We ran MACE-MPA-0 calculations in MACE 0.3.16 for 12 crystals of space group P-4m2 that contain oxygen, and the table shows the resulting volume per atom, longitudinal speed of sound and transverse speed of sound.

```
crystal,volume per atom (Å³),longitudinal speed of sound (km/s),transverse speed of sound (km/s)
Cs2K3AgTeO2,35.093,3.147,1.704
Zn2SeO,17.104,4.635,2.261
Cu2SO,13.947,4.689,1.605
ZnCdO2,14.520,4.907,2.110
MgZnCd2O4,14.496,5.084,2.284
Zn3CdO4,13.447,5.239,2.371
MgCdO2,14.464,5.312,2.500
Mg2ZnCdO4,13.292,5.787,2.795
La5Y3H8O8,14.402,5.846,3.267
Hf4Si2GeSnO16,11.875,6.502,3.216
MgZnO2,12.257,6.576,3.258
Lu2TaNbSi4O16,11.122,7.295,3.900
```

- The largest volume per atom in this set belongs to Cs2K3AgTeO2 (35.093 Å³). The smallest belongs to Lu2TaNbSi4O16 (11.122 Å³).
- As a rule of thumb for this set, the larger the volume per atom, the lower the longitudinal speed of sound, with some exceptions.
- An example that goes the other way: the volume per atom of MgZnCd2O4 (14.496 Å³) is larger than that of Cu2SO (13.947 Å³), and still MgZnCd2O4 has a higher longitudinal speed of sound, 5.084 km/s compared with 4.689 km/s.